This table holds Young's modulus and minimum direct gap for 8 crystals that contain chlorine. The calculations used PBEsol as implemented in VASP.

\begin{tabular}{lrrr}
\hline
crystal & structure & Young's modulus (GPa) & minimum direct gap (eV) \\
\hline
Li6NCl3 & P-3m1 & 67.8 & 2.150 \\
Cu2BrCl & Pmc2\_1 & 33.3 & 0.541 \\
Cs2ScAgCl6 & P4/mmm & 32.9 & 2.308 \\
Cs2CdPbCl6 & Fm-3m & 30.5 & 3.184 \\
Cs2LiBiCl6 & Fm-3m & 29.5 & 3.912 \\
KClO3 & R3m & 26.5 & 5.022 \\
Cs2BrCl & Heusler & 23.5 & 4.788 \\
Rb2ZrCl6 & Fm-3m & 17.4 & 3.540 \\
\hline
\end{tabular}

- Where the Young's modulus is higher, the minimum direct gap is usually smaller.
- KClO3 is an exception. Its Young's modulus is higher than that of Rb2ZrCl6 (26.5 GPa against 17.4 GPa), but its minimum direct gap is larger (5.022 eV against 3.540 eV).
- In Young's modulus, Rb2ZrCl6 sits at the bottom with 17.4 GPa. Li6NCl3 sits at the top with 67.8 GPa.